Calculated ionisation energy, minimum direct gap and mean nearest-neighbour distance of films with (110) faces

Calculations with PBE in CP2K provided the ionisation energy, minimum direct gap and mean nearest-neighbour distance of the 10 films with (110) faces listed here.

<table>
<tr><th>crystal</th><th>crystal structure</th><th>film</th><th>ionisation energy (eV)</th><th>minimum direct gap (eV)</th><th>mean nearest-neighbour distance (Å)</th></tr>
<tr><td>BN(110)</td><td>zinc blende</td><td>6.4 Å</td><td>6.60</td><td>2.57</td><td>1.515</td></tr>
<tr><td>In2BN3(110)</td><td>–</td><td>11 Å, B at the surface</td><td>6.18</td><td>0.55</td><td>1.863</td></tr>
<tr><td>TiO2(110)</td><td>P4_2/mnm</td><td>13.0 Å</td><td>7.46</td><td>2.03</td><td>1.878</td></tr>
<tr><td>LaTaO4(110)</td><td>C2/m</td><td>7.7 Å</td><td>6.05</td><td>4.24</td><td>1.976</td></tr>
<tr><td>BAs(110)</td><td>zinc blende</td><td>10.1 Å</td><td>5.05</td><td>1.67</td><td>2.056</td></tr>
<tr><td>HfC(110)</td><td>zinc blende</td><td>3.6 Å</td><td>3.74</td><td>0.69</td><td>2.056</td></tr>
<tr><td>Ag4WO4(110)</td><td>I4/mmm</td><td>9.9 Å</td><td>5.01</td><td>0.90</td><td>2.090</td></tr>
<tr><td>CaO(110)</td><td>rock salt</td><td>10.2 Å</td><td>3.64</td><td>2.32</td><td>2.305</td></tr>
<tr><td>AgInTe2(110)</td><td>I-42d</td><td>7.0 Å</td><td>5.26</td><td>1.28</td><td>2.793</td></tr>
<tr><td>InSb(110)</td><td>zinc blende</td><td>7.0 Å</td><td>4.55</td><td>0.80</td><td>2.880</td></tr>
</table>

In general, the mean nearest-neighbour distance is smaller where the ionisation energy is higher. The tendency fails for AgInTe2(110) and HfC(110). Although AgInTe2(110) has the higher ionisation energy, 5.26 eV against 3.74 eV, its mean nearest-neighbour distance of 2.793 Å is larger than the 2.056 Å of HfC(110). In this set, BN(110) has the smallest mean nearest-neighbour distance, 1.515 Å, and InSb(110) the largest, 2.880 Å.